## Computed net spin moments per atom for crystals of three elements

We ran r2SCAN in VASP 6.6.1 on 6 crystals of three elements. What came out is the net spin moments per atom you see in the table. We didn't relax the structures in this step. They'd been relaxed with PBE+U before. The mean atomic mass is here for reference. It's fixed by the formula, not computed.

```
crystal	structure	net moment per atom (μB)	mean atomic mass (u)
Mn2Fe3O8	Cmce	0.615	31.18
NaVF4	P2_1/c	0.333	24.99
K5Fe3O6	I-42d	0.214	32.79
Mn2ZnO4	Fddd	0.000	34.18
LaV3O9	P2_1/m	0.000	33.52
Ni2Te3O9	P6_3/m	0.000	46.01
```

Put the mean atomic mass next to the net spin moment per atom. Mostly, when one goes up, the other goes down. But look at Mn2Fe3O8 and NaVF4. Mn2Fe3O8 has the higher mean atomic mass, 31.18 u against 24.99 u. Yet its net spin moment per atom is larger: 0.615 μB against 0.333 μB.